Elastic constant C11, elastic constant C12 and minimum optical phonon frequency computed for crystals that contain antimony

The table lists elastic constant C11, elastic constant C12 and minimum optical phonon frequency for 6 crystals that contain antimony, calculated with MACE-MPA-0+D3(BJ) in MACE.

| crystal | structure | C11 (GPa) | C12 (GPa) | min. optical phonon at Γ (cm⁻¹) |
|---|---|---|---|---|
| Al4SbAsP2 | R3m | 140 | 62 | 53.98 |
| Al2GaInSb4 | P-42m | 73 | 46 | 45.14 |
| Bi4Sb2Se3 | P-3m1 | 73 | 34 | 25.75 |
| Sb4Te3S3 | R3m | 73 | 24 | 24.93 |
| In5Sb2As3 | R3m | 80 | 38 | 24.01 |
| Li3SbO4 | P-43m | 52 | 6 | -133.31 |

Crystals with a higher minimum optical phonon frequency mostly have a higher elastic constant C12. The trend does not hold for Bi4Sb2Se3 and In5Sb2As3. Bi4Sb2Se3 has the higher minimum optical phonon frequency, 25.75 cm⁻¹ against 24.01 cm⁻¹, but its elastic constant C12 is lower, 34 GPa against 38 GPa.

The table gives imaginary frequencies as negative values. Any such value means that the structure is not stable in this form.